# Table of density, Poisson's ratio and Debye temperature for crystals that contain tellurium

The table below lists the density, Poisson's ratio and Debye temperature of 12 crystals that contain tellurium, which we calculate with PET-MAD-S 1.6+D3(BJ) in UPET 0.3.1.

```
crystal     structure  density (g/cm³)  Poisson's ratio  elastic Debye temperature (K)
Mg4HgTe5         Imm2             4.65             0.35                          167.7
AlCuTeS           P-4             4.69             0.31                          293.0
Mg2ZnCdTe4      P-4m2             4.77             0.33                          188.0
SrTe        rock salt             4.87             0.24                          216.1
Zn2TeS           P3m1             5.12             0.30                          271.0
GeSnTe3S           P1             5.16             0.23                          161.4
Cd8TeSe7         P3m1             5.63             0.37                          170.8
Hg6Te4SeS        C222             7.83             0.38                          128.8
Hg4Te3Se        P-43m             7.84             0.38                          123.5
Hg4TeSe3        P-43m             7.91             0.38                          131.2
HgTe           P3_221             8.61             0.25                          128.1
PdPtTe4        P2_1/c             9.19             0.42                          137.5
```

The table places PdPtTe4 at one end of the density range, with 9.19 g/cm³, and Mg4HgTe5 at the other, with 4.65 g/cm³. Crystals with a higher Debye temperature mostly have a lower density. One departure is seen for Zn2TeS, whose Debye temperature of 271.0 K is higher than the 167.7 K of Mg4HgTe5, while its density of 5.12 g/cm³ is higher than the 4.65 g/cm³ of Mg4HgTe5. PdPtTe4 and Hg4Te3Se likewise go against it. With 137.5 K, PdPtTe4 has a higher Debye temperature than Hg4Te3Se with 123.5 K, yet the density of PdPtTe4 (9.19 g/cm³) is higher than that of Hg4Te3Se (7.84 g/cm³). On average, the density comes to 7.37 g/cm³ for the 5 crystals that contain mercury and to 5.63 g/cm³ for the rest.